## Calculated elastic constant C33, shear modulus and density of crystals that contain aluminium

The following table contains the elastic constant C33, shear modulus and density of 10 crystals that contain aluminium. None of the values are measured. They were obtained from calculations with PBE in the unnamed plane-wave code.

```
crystal,structure,C33 (GPa),shear modulus (GPa),density (g/cm³)
AlW2,P4_2/mnm,484,122,14.180
AlGaIn2O6,P-6m2,275,80,6.041
Hf2AlCuO6,R3,235,63,7.998
Al4CuIr,R-3m,183,44,6.021
LaAl3Pd,I4mm,134,42,5.246
Y2ScAlN4,P-42m,142,38,4.155
AlGa2SbAs2,P3m1,117,33,4.686
Al2SbAs,P3m1,121,32,3.894
AlCuSeS,R3m,23,22,3.992
LiY6Al,P-6m2,70,21,4.153
```

Of all the entries, Al2SbAs shows the lowest density and AlW2 the highest, with values of 3.894 g/cm³ and 14.180 g/cm³ respectively. As a rule, though not without exceptions, the crystals whose density is higher are also those whose shear modulus is higher. Not every pair follows this rule. With 4.153 g/cm³ against 3.894 g/cm³, LiY6Al has a higher density than Al2SbAs, but its shear modulus is lower: 21 GPa compared with 32 GPa.